The table holds the maximum gap near the Fermi level and maximum shift of a host atom of 12 lithium interstitials. All values are my own calculations with PBEsol, run in GPAW.

| crystal | crystal structure | defect | max. gap near the Fermi level (eV) | max. shift of a host atom (Å) |
|---|---|---|---|---|
| PtP2 | Pa-3 | Li interstitial, cell of 25 atoms | 1.0 | 0.3 |
| AlGaS3 | C2/m | Li interstitial, cell of 31 atoms | 0.9 | 1.6 |
| ZnSe | zinc blende | Li interstitial, cell of 33 atoms | 1.2 | 0.1 |
| In3AsP2 | P3m1 | Li interstitial, cell of 25 atoms | 0.2 | 0.1 |
| Ga2SeS2 | Cc | Li interstitial, cell of 31 atoms | 1.0 | 0.3 |
| GaAlAs2 | Cm | Li interstitial, cell of 37 atoms | 1.0 | 0.1 |
| AgP2 | P2_1/c | Li interstitial, cell of 25 atoms | 0.6 | 0.5 |
| C | C2/m | Li interstitial, cell of 33 atoms | 1.6 | 0.3 |
| Al2GaInSe6 | R3 | Li interstitial, cell of 31 atoms | 0.3 | 0.3 |
| CsCaH3 | cubic perovskite | Li interstitial, cell of 41 atoms | 2.8 | 0.4 |
| AlGa4As5 | I-4 | Li interstitial, cell of 31 atoms | 0.7 | 0.1 |
| GeC | zinc blende | Li interstitial, cell of 33 atoms | 1.4 | 0.1 |

The maximum shift of a host atom and the maximum gap near the Fermi level appear unrelated here. For the 3 entries that contain phosphorus, the mean maximum gap near the Fermi level comes to 0.6 eV, compared with 1.2 eV for all others. In this set the maximum gap near the Fermi level is smallest for the Li interstitial in In3AsP2 (0.2 eV) and largest for the Li interstitial in CsCaH3 (2.8 eV).